**Crystals of space group P6_3mc: band gaps**

For 6 crystals of space group P6_3mc we calculated band gaps with optB86b-vdW, using VASP 6.6.1, and collected the results in the table. Before these calculations, the structures were relaxed with PBE. Unlike the other columns, the mean atomic mass comes from the formula and was not calculated.

<table>
<tr><th>crystal</th><th>band gap (eV)</th><th>mean atomic mass (u)</th></tr>
<tr><td>HgS</td><td>0.0</td><td>116.33</td></tr>
<tr><td>La7Ni3</td><td>0.0</td><td>114.84</td></tr>
<tr><td>CdS</td><td>0.9</td><td>72.23</td></tr>
<tr><td>ReBC</td><td>0.0</td><td>69.68</td></tr>
<tr><td>ZnS</td><td>2.0</td><td>48.72</td></tr>
<tr><td>ScGa2N3</td><td>2.1</td><td>37.74</td></tr>
</table>

Crystals with a higher mean atomic mass mostly have a smaller band gap. An exception appears with CdS (mean atomic mass 72.23 u, band gap 0.9 eV) and ReBC (mean atomic mass 69.68 u, band gap 0.0 eV): the crystal with the higher mean atomic mass, CdS, has the larger band gap. Replacing one element by its heavier group neighbours, as in ZnS 2.0 eV, CdS 0.9 eV, HgS 0.0 eV, decreases the band gap each time.